Computed c-axis lattice thermal conductivity at 300 K and lattice parameter c of crystals of space group R-3m

Listed here are 7 crystals of space group R-3m with their c-axis lattice thermal conductivity at 300 K and lattice parameter c. These are calculated values, obtained with rev-vdW-DF2 in VASP, not measurements. The mean atomic mass listed here follows from the formula alone and is not an output of the calculations.

| crystal | c-axis lattice thermal conductivity at 300 K (W/(m K)) | c (Å) | mean atomic mass (u) |
|---|---|---|---|
| CdBr2 | 0.72 | 18.8506 | 91 |
| MgTe | 1.39 | 21.2356 | 76 |
| InS | 1.95 | 24.3810 | 73 |
| BeTe | 2.02 | 20.6705 | 68 |
| GaS | 2.39 | 23.2056 | 51 |
| AlS | 2.49 | 23.6222 | 30 |
| BS | 6.08 | 20.2414 | 21 |

The ordering by the c-axis lattice thermal conductivity at 300 K is the exact reverse of the ordering by the mean atomic mass in this table. For the 4 crystals that contain sulfur, the mean c-axis lattice thermal conductivity at 300 K comes to 3.23 W/(m K). The remaining crystals give a mean of 1.38 W/(m K). The highest c-axis lattice thermal conductivity at 300 K in the table belongs to BS (6.08 W/(m K)). The lowest c-axis lattice thermal conductivity at 300 K belongs to CdBr2 (0.72 W/(m K)).